# Table of density, volume per atom and band gap for crystals that contain cadmium

The table below lists the density, volume per atom and band gap of 8 crystals that contain cadmium, calculated with rMS-RPBEl in VASP 6.6.1. No calculation is needed for the mean atomic mass, which is fixed by the formula of each crystal.

| crystal | structure | density (g/cm³) | volume per atom (Å³) | band gap (eV) | mean atomic mass (u) |
|---|---|---|---|---|---|
| Zn5CdTe6 | P31m | 5.560 | 30.0 | 1.24 | 100.4 |
| Cd3HgO4 | Pm-3m | 8.964 | 13.9 | 0.00 | 75.2 |
| Be5CdTe6 | P31m | 5.163 | 24.7 | 2.23 | 76.9 |
| MgCdS2 | P3m1 | 3.364 | 24.8 | 2.36 | 50.2 |
| CdSe | rock salt | 6.782 | 23.4 | 0.00 | 95.7 |
| CdTe | rock salt | 7.081 | 28.1 | 0.00 | 120.0 |
| CdO | rock salt | 7.832 | 13.6 | 0.00 | 64.2 |
| CdTe | zinc blende | 5.566 | 35.8 | 0.85 | 120.0 |

A higher density mostly goes together with a smaller band gap in this table.